The table lists 9 crystals that contain titanium with their band gap and effective hole mass, calculated with revPBE in SIESTA. Relaxation of the structures had been done with PBEsol in advance.

```json
[
  {"crystal": "Ba2TiPbO6", "structure": "P4/mmm", "band gap (eV)": 0.63, "hole mass (mₑ)": 1.26},
  {"crystal": "TiZnCdSe4", "structure": "I-4", "band gap (eV)": 0.87, "hole mass (mₑ)": 0.79},
  {"crystal": "HfTi2SiO8", "structure": "Pm", "band gap (eV)": 1.75, "hole mass (mₑ)": 1.86},
  {"crystal": "HfTiSiGeO8", "structure": "Pm", "band gap (eV)": 1.83, "hole mass (mₑ)": 1.73},
  {"crystal": "HfTiSn2O6", "structure": "Amm2", "band gap (eV)": 1.98, "hole mass (mₑ)": 0.50},
  {"crystal": "ZrTiPb2O6", "structure": "Amm2", "band gap (eV)": 2.25, "hole mass (mₑ)": 0.57},
  {"crystal": "HfTiPb2O6", "structure": "Amm2", "band gap (eV)": 2.30, "hole mass (mₑ)": 0.56},
  {"crystal": "Ti3GeO8", "structure": "Cm", "band gap (eV)": 2.43, "hole mass (mₑ)": 2.18},
  {"crystal": "Zr3TiO8", "structure": "Pmm2", "band gap (eV)": 2.70, "hole mass (mₑ)": 1.62}
]
```

Ti3GeO8 has the largest effective hole mass (2.18 mₑ) and HfTiSn2O6 the smallest effective hole mass (0.50 mₑ). Sorting by the effective hole mass gives no clear ordering of the band gap. Split by whether they contain lead, the crystals give mean effective hole masses of 0.80 mₑ (3 crystals) and 1.45 mₑ (the rest).